**Point defects in crystals that contain rhenium: calculated distance to the site's neighbours and change in volume per atom**

For 13 point defects in crystals that contain rhenium I calculated the distance to the site's neighbours and change in volume per atom with PBE+D3(BJ), running the calculations in VASP. The results are in the table that follows.

\begin{tabular}{lrrrr}
\hline
crystal & crystal structure & defect & mean distance to neighbours (Å) & change in volume (\%) \\
\hline
ReW3Se2S6 & Cm & 25\% P & 2.422 & -0.6 \\
ReWSeS3 & P3m1 & 16.7\% P & 2.434 & -0.5 \\
TaReW2Se8 & Pmm2 & V-doped, cell of 24 atoms & 2.501 & -0.2 \\
ReSnSeS3 & P3m1 & Ta-doped, cell of 24 atoms & 2.511 & 0.0 \\
ReMo3S8 & Pmm2 & 6.25\% Cl & 2.503 & 0.2 \\
NbReTeS3 & P3m1 & Bi-doped, cell of 24 atoms & 2.927 & 0.8 \\
ReMoSe2S2 & C2/m & 12.5\% Sb & 2.765 & 1.2 \\
ReMoTeS3 & P3m1 & 8.33\% Cl & 2.537 & 1.3 \\
ReMo3Se2S6 & Cm & 16.7\% Cl & 2.723 & 1.9 \\
ReSeS & P-1 & 25\% Cl & 2.615 & 2.0 \\
ReSnS4 & P-6m2 & Br-doped, cell of 24 atoms & 2.739 & 2.0 \\
TaReMo2S8 & Imm2 & 12.5\% Sb & 2.788 & 4.2 \\
VReS4 & P-6m2 & 25\% Sb & 2.791 & 9.5 \\
\hline
\end{tabular}

A larger distance to the site's neighbours usually goes with a larger change in volume per atom here. Bi-doped NbReTeS3 and ReSeS with 25% Cl go against this: with 2.927 Å against 2.615 Å, Bi-doped NbReTeS3 has the larger distance to the site's neighbours, while its change in volume per atom (0.8 %) is smaller than that of ReSeS with 25% Cl (2.0 %). In distance to the site's neighbours, TaReMo2S8 with 12.5% Sb and VReS4 with 25% Sb are nearly twins (2.788 Å and 2.791 Å). In change in volume per atom they are not, with 4.2 % for TaReMo2S8 with 12.5% Sb and 9.5 % for VReS4 with 25% Sb. The largest change in volume per atom in the table belongs to VReS4 with 25% Sb, at 9.5 %, and the smallest to ReW3Se2S6 with 25% P, at -0.6 %.